The table below lists the Poisson's ratio, Debye temperature, mean nearest-neighbour distance and Young's modulus of 11 crystals of space group Pm-3m, calculated with PBEsol in Quantum ESPRESSO 7.5.

```
crystal   Poisson's ratio  elastic Debye temperature (K)  mean nearest-neighbour distance (Å)  Young's modulus (GPa)
KAg3Br4            0.3712                         158.74                               2.9288                  29.65
Cs3KF4             0.3104                         187.53                               2.9153                  30.41
Cs3LiBr4           0.3055                         125.76                               3.4882                  16.09
Na8SeO3            0.2755                         363.14                               2.5185                  51.20
K3NaF4             0.2678                         355.38                               2.5895                  50.60
Na4HI3             0.2628                         182.18                               3.1211                  24.10
Na8SO3             0.2581                         421.98                               2.4896                  58.94
Na4HF3             0.2235                         481.52                               2.3264                  69.91
Mg3GaN             0.2150                         532.26                               2.3056                 132.70
Sc3PbC             0.1867                         448.93                               2.4379                 198.30
Mg8SiGe3           0.1844                         458.20                               2.7467                 101.46
```

Crystals with a larger mean nearest-neighbour distance mostly have a lower Debye temperature. For Mg8SiGe3 (mean nearest-neighbour distance 2.7467 Å, Debye temperature 458.20 K) and Na8SeO3 (mean nearest-neighbour distance 2.5185 Å, Debye temperature 363.14 K), the tendency fails: the larger mean nearest-neighbour distance belongs to Mg8SiGe3, yet its Debye temperature is higher. The mean nearest-neighbour distance is largest for Cs3LiBr4 and smallest for Mg3GaN, with values of 3.4882 Å and 2.3056 Å.